Lattice parameter a, density, effective hole mass and band gap for a set of crystals of space group I-4m2 that contain arsenic

This table contains the lattice parameter a, density, effective hole mass and band gap of 6 crystals of space group I-4m2 that contain arsenic. All values were obtained from calculations with SCAN in VASP 6.6.1.

| crystal | a (Å) | density (g/cm³) | hole mass (mₑ) | band gap (eV) |
|---|---|---|---|---|
| Al2GaAsP2 | 3.9099 | 3.4 | 0.3 | 1.819 |
| Al2InAsP2 | 4.0082 | 3.7 | 0.3 | 1.813 |
| Al2GaAs3 | 4.0111 | 4.2 | 0.2 | 1.622 |
| Al2InAs3 | 4.1024 | 4.5 | 0.2 | 1.462 |
| Al3Sb2As | 4.2502 | 4.1 | 0.2 | 1.212 |
| Al2BAsP2 | 3.6496 | 3.1 | 0.3 | 1.016 |

On the whole, the density is lower where the effective hole mass is larger. Of the crystals in the table, Al2InAs3 has the highest density (4.5 g/cm³) and Al2BAsP2 the lowest (3.1 g/cm³).